**Calculated maximum lasting d-shell moment and maximum instantaneous d-shell moment for crystals that contain cobalt**

The table summarizes the maximum lasting d-shell moment and maximum instantaneous d-shell moment computed for 12 crystals that contain cobalt, using the PBEsol+DMFT method as implemented in w2dynamics. The geometries used here were obtained from an earlier relaxation with r2SCAN. DMFT describes the paramagnet at 600 K. The mean atomic mass is not a calculated result but follows directly from the chemical formula.

```
crystal      structure  mean atomic mass (u)  max. lasting moment of a d shell (μB)  max. instantaneous moment of a d shell (μB)
AlCo2SiGe         P3m1                    49                                  0.070                                         1.30
AlCoGe            Imma                    53                                  0.125                                         1.33
InCo3C           Pm-3m                    61                                  0.316                                         1.45
Co3InN           Pm-3m                    61                                  0.568                                         1.50
TiAlCoRu         F-43m                    59                                  0.040                                         1.54
Ti2Co3Pt2Ir       C2/m                   107                                  0.534                                         1.59
LuInCo2           Pmma                   102                                  0.910                                         1.62
CoCu8           I4/mmm                    63                                  1.261                                         1.68
Al2InFe3Co6       Immm                    57                                  2.590                                         2.79
FeCo2Pb        Heusler                    95                                  2.680                                         2.83
VCo2Ge2         I4/mmm                    63                                  2.375                                         2.87
Mn4Co2SiGe       P-4m2                    55                                  2.984                                         3.26
```

Crystals with a larger maximum instantaneous d-shell moment tend to show a larger maximum lasting d-shell moment as well. An exception is provided by TiAlCoRu and AlCoGe: TiAlCoRu has the larger maximum instantaneous d-shell moment (1.54 μB against 1.33 μB), yet its maximum lasting d-shell moment is smaller (0.040 μB against 0.125 μB). With 3.26 μB, the maximum instantaneous d-shell moment of Mn4Co2SiGe is the largest in the set. The smallest maximum instantaneous d-shell moment, 1.30 μB, is calculated for AlCo2SiGe.